The table that follows gathers 8 films with (111) faces together with their net spin moment per atom and work function. The values are not measured but calculated, with PBE as implemented in SIESTA. The geometries come from an earlier relaxation with PBEsol.

```
crystal        crystal structure                    film  net moment per atom (μB)  work function (eV)
MnNi3(111)            Cu3Au type                   6.1 Å                       1.3                4.69
Fe3Ni(111)            Cu3Au type                   8.0 Å                       2.1                4.68
Fe(111)                      bcc                   5.6 Å                       2.6                3.63
GaFe3(111)            Cu3Au type                   8.3 Å                       1.8                4.59
Cs2IrCl6(111)              Fm-3m                  17.5 Å                       0.1                5.52
MnPt6Mo(111)                   –  9 Å, Mo at the surface                       0.6                5.30
Ni3Cu(111)            Cu3Au type                  10.1 Å                       0.4                4.97
FePd3(111)            Cu3Au type                  11.0 Å                       1.1                4.89
```

Looking down the table, I see that the crystals with a larger net spin moment per atom mostly show a smaller work function. A counterexample: Fe3Ni(111) (net spin moment per atom 2.1 μB, work function 4.68 eV) and GaFe3(111) (net spin moment per atom 1.8 μB, work function 4.59 eV). The net spin moment per atom of Fe3Ni(111) is larger, yet its work function is larger. The net spin moment per atom ranges from 0.1 μB for Cs2IrCl6(111) to 2.6 μB for Fe(111). The mean net spin moment per atom is 1.9 μB for the 4 crystals that contain iron and 0.6 μB for all the others.